## Computed ionisation energy, minimum direct gap and electron affinity of sheets that contain sulfur

The table lists ionisation energy, minimum direct gap and electron affinity for 8 sheets that contain sulfur. I calculated every value with SCAN, running VASP. Before these calculations, I relaxed the structures with r2SCAN+D3(BJ).

| crystal | form | ionisation energy (eV) | minimum direct gap (eV) | electron affinity (eV) |
|---|---|---|---|---|
| Zr2PtSnS8 | 2 layers | 6.78 | 1.41 | 5.38 |
| Bi2S3 | parallel, S over S | 6.51 | 1.36 | 5.29 |
| HfPt2S6 | 2 layers | 6.35 | 1.71 | 4.72 |
| In2SeS | 2 layers | 6.07 | 1.58 | 4.51 |
| Bi2Sb2Te5S | single layer | 5.17 | 1.05 | 4.44 |
| W2MoS6 | single layer | 6.02 | 1.80 | 4.22 |
| WS2 | single layer | 5.92 | 1.93 | 4.00 |
| Sb2S2O | 2 layers | 5.46 | 1.89 | 3.63 |

Zr2PtSnS8 has the largest electron affinity in the table, at 5.38 eV, and Sb2S2O the smallest, at 3.63 eV. Broadly speaking, a crystal with a larger electron affinity also has a higher ionisation energy, but the pattern is not strict. Bi2Sb2Te5S and WS2 go the other way. The electron affinity is 4.44 eV for Bi2Sb2Te5S and 4.00 eV for WS2, so larger for Bi2Sb2Te5S, but the ionisation energy of Bi2Sb2Te5S is lower, 5.17 eV against 5.92 eV.